Outward shift of the neighbours and defect formation energy for a set of point defects in crystals that contain nickel

Below are 14 point defects in crystals that contain nickel with their outward shift of the neighbours and defect formation energy. I computed every value in the unnamed code at the LDA level.

```
crystal     crystal structure                                             defect  mean outward shift of neighbours (Å)  defect formation energy (eV)
Li2FeNiO4               I-4m2  Fe-on-Li antisite (site 1 of 2), cell of 32 atoms                                -0.112                          2.51
CoNi3Si8               P4/mmm                       Co vacancy, cell of 47 atoms                                -0.076                          3.63
Fe3CoNiPt                P3m1                       Ni vacancy, cell of 35 atoms                                -0.054                          1.36
NiPdSi                  P-62m                Ni-on-Pd antisite, cell of 27 atoms                                -0.052                          0.41
Hf3Ni2Si3                Cmcm        Hf vacancy (16-fold site), cell of 47 atoms                                -0.021                          4.14
FeCoNi                   Imm2                       Fe vacancy, cell of 26 atoms                                -0.019                          1.98
ZrNi5                   F-43m                       Zr vacancy, cell of 23 atoms                                -0.013                          6.18
Co4NiSi10                R-3m  Ni-on-Si antisite (site 1 of 5), cell of 45 atoms                                -0.010                          1.29
LaNiSi                 I4_1md                       La vacancy, cell of 29 atoms                                 0.005                          4.43
TiNi5                   F-43m                       Ti vacancy, cell of 23 atoms                                 0.014                          3.80
CaHfNi2C2               P-4m2                       Hf vacancy, cell of 23 atoms                                 0.023                          5.99
FeCoNi2B4                  Pm   Ni-on-B antisite (site 3 of 4), cell of 32 atoms                                 0.027                          2.79
NiRuSi2                  P2_1                Si-on-Ni antisite, cell of 32 atoms                                 0.042                          2.92
MnCoNi3Pt3              P-4m2                Pt-on-Co antisite, cell of 32 atoms                                 0.045                          0.18
```

The outward shift of the neighbours and the defect formation energy appear unrelated in this set of crystals. Of the crystals in the table, 6 contain cobalt. Their mean defect formation energy is 1.87 eV, while the others average 3.80 eV.

These are neutral defects. Any atom added or removed is taken from or given to the pure element.